### Films with (11-20) faces: mean nearest-neighbour distance and band gap

Below you will find 10 films with (11-20) faces, each with its mean nearest-neighbour distance and band gap. These numbers were calculated, not measured: the method is PBE, and the program is VASP.

```
crystal	crystal structure	film	mean nearest-neighbour distance (Å)	band gap (eV)
AlGaInN3(11-20)	P3m1	6.6 Å	1.909	1.09
HfSiC2(11-20)	P6_3mc	6.6 Å	1.916	0.93
TaC(11-20)	WC type	9.2 Å	2.176	0.00
NiSnAs2(11-20)	R3m	8.0 Å	2.457	0.00
AlGa4As5(11-20)	R3m	8.1 Å	2.469	1.08
InP(11-20)	wurtzite	14.7 Å	2.556	1.04
AlInSbAs(11-20)	R3m	6.5 Å	2.601	0.23
In3SbAsP(11-20)	P3m1	4.4 Å	2.616	1.45
SnPbTeSe(11-20)	R3m	6.7 Å	2.816	0.49
InAg(11-20)	WC type	6.5 Å	2.835	0.00
```

Of all the crystals in the table, InAg(11-20) has the largest mean nearest-neighbour distance, 2.835 Å, and AlGaInN3(11-20) has the smallest, 1.909 Å. Knowing the mean nearest-neighbour distance of a crystal here does not tell you much about its band gap. NiSnAs2(11-20) and AlGa4As5(11-20) are close in mean nearest-neighbour distance, 2.457 Å against 2.469 Å, yet they differ clearly in band gap, 0.00 eV against 1.08 eV.